## Computed maximum shift of a host atom and outward shift of the neighbours for point defects in crystals that contain oxygen

This table lists 6 point defects in crystals that contain oxygen. For each one it gives the maximum shift of a host atom and outward shift of the neighbours. All values were calculated with SevenNet-0+D3(BJ) in SevenNet.

```
crystal    crystal structure                                             defect  max. shift of a host atom (Å)  mean outward shift of neighbours (Å)
Mg2Zn3O5                Imm2  Mg-on-Zn antisite (site 2 of 2), cell of 30 atoms                           0.02                                 -0.02
BPO4                     I-4                        B vacancy, cell of 29 atoms                           0.21                                  0.03
SbBrO                 P4/nmm                       Sb vacancy, cell of 23 atoms                           0.23                                  0.23
MgMnO3                   R-3                       Mn vacancy, cell of 39 atoms                           0.25                                  0.17
Mg4HfTiO8             P222_1         Mg vacancy (site 2 of 3), cell of 27 atoms                           0.40                                  0.19
Si3GeO8                   C2         Si vacancy (site 2 of 2), cell of 47 atoms                           0.99                                 -0.21
```

Which crystal has the largest maximum shift of a host atom? That's the Si vacancy in Si3GeO8, at 0.99 Å. The smallest belongs to the Mg-on-Zn antisite in Mg2Zn3O5, at 0.02 Å. What about the outward shift of the neighbours and the maximum shift of a host atom? In this table I don't see a clear link between them.